### Effective electron mass and effective hole mass of crystals of two elements

The 19 crystals of two elements in the following table were each treated with PBE in GPAW, and the table shows the calculated effective electron mass and effective hole mass. Structural relaxation was done beforehand, with PBEsol.

| crystal | structure | electron mass (mₑ) | hole mass (mₑ) |
|---|---|---|---|
| Si11Ge | P3m1 | 0.28 | 0.244 |
| BP | zinc blende | 0.30 | 0.280 |
| BP | wurtzite | 0.34 | 0.360 |
| CaSe | rock salt | 0.39 | 0.392 |
| ZnS | wurtzite | 0.18 | 0.445 |
| MgS | rock salt | 0.34 | 0.518 |
| SiC | P3m1 | 0.35 | 0.570 |
| BN | wurtzite | 0.42 | 0.694 |
| BeO | wurtzite | 0.55 | 0.904 |
| MgO | wurtzite | 0.35 | 1.009 |
| SiO2 | rutile | 0.44 | 1.258 |
| SiS2 | C2 | 0.60 | 1.530 |
| PbF2 | Pnma | 0.87 | 1.731 |
| WO3 | P6/mmm | 0.25 | 1.908 |
| TeO2 | P4_12_12 | 0.80 | 1.917 |
| Nb2O5 | C2/m | 0.59 | 1.980 |
| HfO2 | rutile | 0.74 | 2.005 |
| Al2O3 | C2/m | 0.38 | 4.132 |
| NiF2 | rutile | 2.14 | 5.744 |

At the top of the range for effective electron mass is NiF2, with 2.14 mₑ. At the bottom is ZnS, with 0.18 mₑ. As the effective electron mass becomes larger, the effective hole mass mostly becomes larger too, with some exceptions. The trend does not hold everywhere. Compare CaSe and WO3, with an effective electron mass of 0.39 mₑ and 0.25 mₑ respectively. Although CaSe has the larger effective electron mass, its effective hole mass of 0.392 mₑ is smaller than the 1.908 mₑ found for WO3.